UPET calculations with PET-OMat-S gave the lattice parameter a and Young's modulus of the 6 crystals of space group Pm-3m that contain carbon tabulated below.

| crystal | a (Å) | Young's modulus (GPa) |
|---|---|---|
| Sc3SnC | 4.53 | 189.3 |
| Sc3GaC | 4.48 | 193.8 |
| ZrRu3C | 4.09 | 401.2 |
| InFe3C | 3.85 | 229.3 |
| GaFe3C | 3.74 | 293.3 |
| AlFe3C | 3.73 | 326.7 |

The lattice parameter a ranges from 3.73 Å for AlFe3C to 4.53 Å for Sc3SnC. Lattice parameter a and Young's modulus tend to run opposite ways: a larger lattice parameter a mostly means a lower Young's modulus. Against this, ZrRu3C has a larger lattice parameter a than GaFe3C (4.09 Å against 3.74 Å) but a higher Young's modulus (401.2 GPa against 293.3 GPa). Series with one element going down a group: AlFe3C 3.73 Å, GaFe3C 3.74 Å, InFe3C 3.85 Å. The lattice parameter a rises throughout. Averaged over the 3 crystals that contain iron, the lattice parameter a is 3.77 Å. Over the others it is 4.37 Å.